## Results: density of states near the Fermi level and substitution energy of point defects in crystals that contain niobium

The table below lists the density of states near the Fermi level and substitution energy of 7 point defects in crystals that contain niobium, all calculated with r2SCAN+D3(BJ)-ATM in the unnamed plane-wave code.

| crystal | crystal structure | defect | DOS within 0.4 eV of the Fermi level (states/eV per atom) | substitution energy (eV) |
|---|---|---|---|---|
| Nb2CN | P-6m2 | Cl-doped, cell of 48 atoms | 0.43 | 0.2 |
| Nb3S4 | P6_3/m | Te-doped, cell of 28 atoms | 0.41 | 2.7 |
| NbS2 | CdI2 type | Se-doped, cell of 27 atoms | 0.52 | 0.4 |
| NbWSi2C4 | P3m1 | N-doped, cell of 32 atoms | 0.30 | -1.6 |
| NbB2 | P6/mmm | Mo-doped, cell of 24 atoms | 0.31 | 1.4 |
| NbO | Pm-3m | S-doped, cell of 24 atoms | 0.38 | 4.1 |
| NbSiC2 | P3m1 | Mo-doped, cell of 32 atoms | 0.29 | 0.9 |

The table shows no clear relationship between the density of states near the Fermi level and the substitution energy. Taking only the 3 crystals that contain carbon, the mean substitution energy is -0.2 eV. For the others it is 2.1 eV. In this set, N-doped NbWSi2C4 has the lowest substitution energy, at -1.6 eV, and S-doped NbO the highest substitution energy, at 4.1 eV.